Using PBEsol in GPAW, minimum direct gap, surface energy, ionisation energy and electron affinity were calculated for 16 films with (100) faces that contain sulfur, and the table gives the results.

| crystal | crystal structure | film | minimum direct gap (eV) | surface energy (J/m²) | ionisation energy (eV) | electron affinity (eV) |
|---|---|---|---|---|---|---|
| Mg3Se2S(100) | I-4m2 | 6.2 Å | 2.75 | 0.565 | 5.89 | 3.27 |
| AlPS4(100) | I-4 | 5.5 Å | 2.81 | 0.040 | 6.14 | 3.35 |
| Cd2PbS3(100) | Imm2 | 6.3 Å | 1.72 | 0.323 | 5.15 | 3.62 |
| Zn5SeS4(100) | Imm2 | 5.7 Å | 2.35 | 0.542 | 5.92 | 3.71 |
| Hg5Te4S(100) | Imm2 | 4.5 Å | 1.33 | 0.147 | 5.12 | 3.79 |
| NaBiS2(100) | Fdd2 | 9.9 Å | 0.99 | 0.568 | 4.78 | 3.87 |
| Cd5TeSe2S2(100) | Imm2 | 6.4 Å | 1.58 | 0.371 | 5.65 | 4.07 |
| MgZn4S5(100) | I-4 | 4.3 Å | 2.27 | 0.789 | 6.37 | 4.21 |
| KCuS2(100) | Cmcm | 10.8 Å | 0.50 | 0.204 | 4.65 | 4.29 |
| Cu2GeSe2S(100) | Cmc2_1 | 11.5 Å | 0.47 | 0.228 | 4.77 | 4.30 |
| AgBiSCl2(100) | Cmcm | 6.0 Å | 1.80 | 0.337 | 6.11 | 4.32 |
| MgHg2SeS2(100) | I-4m2 | 6.3 Å | 1.08 | 0.375 | 5.45 | 4.36 |
| In2CuPS2(100) | I-4m2 | 8.0 Å | 0.37 | 0.565 | 4.85 | 4.53 |
| TiAg4S4(100) | I-42m | 5.9 Å | 1.41 | 0.484 | 5.86 | 4.57 |
| GaInSeS(100) | Pmn2_1 | 7.7 Å | 1.21 | 0.449 | 5.74 | 4.60 |
| CdSO4(100) | Pmn2_1 | 13.0 Å | 3.37 | 0.390 | 7.66 | 4.69 |

With 0.789 J/m², MgZn4S5(100) has the highest surface energy in the table, while AlPS4(100) has the lowest, 0.040 J/m². No clear link between the ionisation energy and the surface energy can be seen here. For the 3 crystals that contain magnesium, the mean surface energy comes to 0.576 J/m². The other crystals give a mean of 0.358 J/m².